# Worked example: band gaps of crystals of space group R-3c

Consider the 7 crystals of space group R-3c in the table below, whose band gaps have been obtained from GLLB-SC calculations run in GPAW 26.7.0. The crystal structures used here had been relaxed beforehand with another method, PBE. Note that the column for the mean atomic mass comes from the formula alone and not from the calculations.

| crystal | band gap (eV) | mean atomic mass (u) |
|---|---|---|
| ScF3 | 10.95 | 25.49 |
| YAlO3 | 8.52 | 32.78 |
| Y2O3 | 8.12 | 45.16 |
| CdCO3 | 4.94 | 34.48 |
| LiNbO3 | 4.81 | 29.57 |
| WO3 | 2.11 | 57.96 |
| In2S3 | 1.26 | 65.16 |

The band gap ranges from 1.26 eV for In2S3 up to 10.95 eV for ScF3. If we order the crystals by mean atomic mass, the band gap mostly decreases along the list, so a higher mean atomic mass tends to come with a smaller band gap. One exception is Y2O3 compared with LiNbO3. Its mean atomic mass of 45.16 u exceeds the 29.57 u of LiNbO3, while its band gap of 8.12 eV is larger than the 4.81 eV of LiNbO3.